Computed shear modulus, density and elastic constant C11 across crystals of two elements

The following values of shear modulus, density and elastic constant C11 were calculated for 10 crystals of two elements with PET-OMat-S, using UPET.

| crystal | shear modulus (GPa) | density (g/cm³) | C11 (GPa) |
|---|---|---|---|
| ZrO2 (P4_2/nmc) | 58.32 | 5.9 | 348 |
| SiPb (zinc blende) | 27.62 | 6.3 | 66 |
| Hf3Ga2 (P4/mbm) | 66.08 | 11.6 | 219 |
| CrNi4 (I4/m) | 104.11 | 8.8 | 324 |
| Na3Bi (Fm-3m) | 7.58 | 4.0 | 21 |
| SiSn (P6_3mc) | 34.93 | 4.4 | 102 |
| MnS2 (Fd-3m) | 27.52 | 3.6 | 78 |
| AlMo3 (Cu3Au type) | 45.03 | 8.4 | 228 |
| CoGe2 (I4/mcm) | 66.42 | 8.0 | 255 |
| TaPt3 (Cu3Au type) | 60.45 | 20.0 | 342 |

The highest elastic constant C11 in the table belongs to ZrO2, at 348 GPa. The lowest elastic constant C11 belongs to Na3Bi, at 21 GPa. The shear modulus is mostly higher where the elastic constant C11 is higher, though not in every case. The tendency does not hold for ZrO2 and CoGe2. Although ZrO2 has the higher elastic constant C11, 348 GPa compared with 255 GPa, its shear modulus of 58.32 GPa is lower than the 66.42 GPa of CoGe2.